**Computed minimum direct gap, ionisation energy, electron affinity and mean nearest-neighbour distance of single layers**

The following table covers 9 single layers. It shows their calculated minimum direct gap, ionisation energy, electron affinity and mean nearest-neighbour distance, obtained with PBE+D3 in VASP 6.6.1.

```
crystal	minimum direct gap (eV)	ionisation energy (eV)	electron affinity (eV)	mean nearest-neighbour distance (Å)
As2Se3	1.13	5.35	4.668	2.669
BiSbTe3	1.04	5.13	4.376	3.069
ZnAl2S4	1.82	5.12	3.484	2.259
MgAl2S4	2.25	5.37	3.192	2.265
Bi2Se3	1.29	5.98	5.068	2.911
Al2SeS	2.68	6.02	3.978	2.391
Bi2Te3	1.28	5.46	4.446	3.110
CdF2	3.83	8.83	5.000	2.286
CdBr2	3.25	7.22	3.970	2.810
```

The minimum direct gap and the ionisation energy tend to move together. A crystal with a larger minimum direct gap usually has a higher ionisation energy as well. ZnAl2S4 and As2Se3 go against this tendency. ZnAl2S4 has the larger minimum direct gap of the two (1.82 eV and 1.13 eV), but its ionisation energy of 5.12 eV is lower than that of As2Se3, which is 5.35 eV.

The same kind of exception appears for MgAl2S4 and Bi2Se3. Although MgAl2S4 has the larger minimum direct gap of the two (2.25 eV against 1.29 eV), its ionisation energy of 5.37 eV is lower than that of Bi2Se3, which is 5.98 eV. CdF2 has the highest ionisation energy in the table, 8.83 eV. At the other end, ZnAl2S4 has the lowest ionisation energy, 5.12 eV.